Calculations with revPBE in FLEUR MaX-R8.1 gave the densities of states near the Fermi level shown here. The table contains 10 crystals that contain titanium. The structures used here come from an earlier relaxation with PBEsol. Unlike the other columns, the mean atomic mass is fixed by the formula.

| crystal | DOS within 0.2 eV of the Fermi level (states/eV per atom) | mean atomic mass (u) |
|---|---|---|
| TiNbIr4 (F-43m) | 1.322 | 151.6 |
| ZrTiIr4 (F-43m) | 1.085 | 151.3 |
| TiRh (WC type) | 1.455 | 75.4 |
| TiBiO3 (cubic perovskite) | 0.463 | 61.0 |
| Ti2FeSe2S2 (C2/m) | 0.557 | 53.4 |
| Ti2SiGe (C2/m) | 0.585 | 49.1 |
| ZrTi2NbSi4 (Cmmm) | 0.572 | 49.0 |
| Ti4WC5 (R-3m) | 0.238 | 43.5 |
| Ti2NbCN2 (Immm) | 0.365 | 38.1 |
| TiC (rock salt) | 0.147 | 29.9 |

As a rule, a higher mean atomic mass comes with a higher density of states near the Fermi level. The trend is clear but not strict. TiBiO3 and Ti2SiGe go against this tendency. TiBiO3 has the higher mean atomic mass of the two (61.0 u against 49.1 u). Yet its density of states near the Fermi level is lower (0.463 states/eV per atom against 0.585 states/eV per atom). The 3 crystals that contain carbon have a mean density of states near the Fermi level of 0.250 states/eV per atom. The other crystals have a mean of 0.863 states/eV per atom. The highest density of states near the Fermi level in the table belongs to TiRh, at 1.455 states/eV per atom. The lowest belongs to TiC, at 0.147 states/eV per atom.